Calculated formation energy and mean nearest-neighbour distance of crystals of space group I4/mmm

I run MACE-MPA-0 calculations in MACE 0.3.16 for 10 crystals of space group I4/mmm, and the table shows the resulting formation energy and mean nearest-neighbour distance. The mean atomic mass is not a calculated result. It follows from the formula alone.

| crystal | formation energy (eV/atom) | mean nearest-neighbour distance (Å) | mean atomic mass (u) |
|---|---|---|---|
| YRh2Ge2 | -0.903 | 2.61 | 88 |
| LiMg2P2 | -0.425 | 2.62 | 23 |
| SrNi2As2 | -0.664 | 2.55 | 71 |
| TiAl2Ni | -0.336 | 2.62 | 40 |
| FeNi2 | -0.053 | 2.50 | 58 |
| Zr3TiN4 | -1.703 | 2.24 | 47 |
| MgAu2 | -0.478 | 2.86 | 139 |
| Cs2HgO2 | -1.136 | 2.36 | 100 |
| Ta2Cu3 | 0.095 | 2.66 | 111 |
| Nb2O5 | -2.600 | 1.93 | 38 |

Of all the crystals here, MgAu2 comes out with the largest mean nearest-neighbour distance (2.86 Å), while Nb2O5 has the smallest (1.93 Å). I see a tendency for the formation energy to be higher in crystals whose mean nearest-neighbour distance is larger. MgAu2 and FeNi2 go against this: MgAu2 has the larger mean nearest-neighbour distance (2.86 Å against 2.50 Å), yet its formation energy is lower, -0.478 eV/atom against -0.053 eV/atom.